Linear thermal expansion coefficient at 300 K, elastic constant C11, elastic constant C12 and elastic constant C44, computed for crystals that contain oxygen

The following table gives linear thermal expansion coefficient at 300 K, elastic constant C11, elastic constant C12 and elastic constant C44 for 10 crystals that contain oxygen, as calculated by UPET 0.3.1 at the PET-OMAD-S level.

| crystal | linear thermal expansion at 300 K (×10⁻⁶/K) | C11 (GPa) | C12 (GPa) | C44 (GPa) |
|---|---|---|---|---|
| CoPtO2 (R-3m) | 5.1 | 373 | 151.73 | 72.3 |
| BiPO4 (I4_1/a) | 11.2 | 216 | 137.68 | 39.0 |
| MgZnO2 (R-3m) | 14.0 | 319 | 111.43 | 71.9 |
| GaAuO2 (P6_3/mmc) | 8.1 | 245 | 96.56 | 34.0 |
| MgO (P4_2/mnm) | 4.6 | 116 | 94.69 | 45.2 |
| NaNbO3 (R3c) | 9.2 | 204 | 72.60 | 41.3 |
| LiTaO3 (R3c) | 10.9 | 230 | 51.26 | 96.7 |
| Ba2CuClO2 (R-3m) | 13.3 | 69 | 38.79 | 11.5 |
| CaWO4 (I4_1/amd) | 8.6 | 148 | 34.32 | 20.5 |
| LiNO3 (R-3c) | 36.8 | 110 | 25.09 | 22.0 |

- The largest value of elastic constant C11 belongs to CoPtO2 (373 GPa), the smallest to Ba2CuClO2 (69 GPa).
- The data show a general tendency for elastic constant C11 to increase as elastic constant C12 increases.
- BiPO4 and GaAuO2 do not follow this tendency. The elastic constant C12 of BiPO4 is higher (137.68 GPa vs. 96.56 GPa), yet its elastic constant C11 is lower than that of GaAuO2 (216 GPa vs. 245 GPa).
- Elastic constant C12 is almost equal for GaAuO2 (96.56 GPa) and MgO (94.69 GPa), whereas elastic constant C11 is 245 GPa and 116 GPa respectively.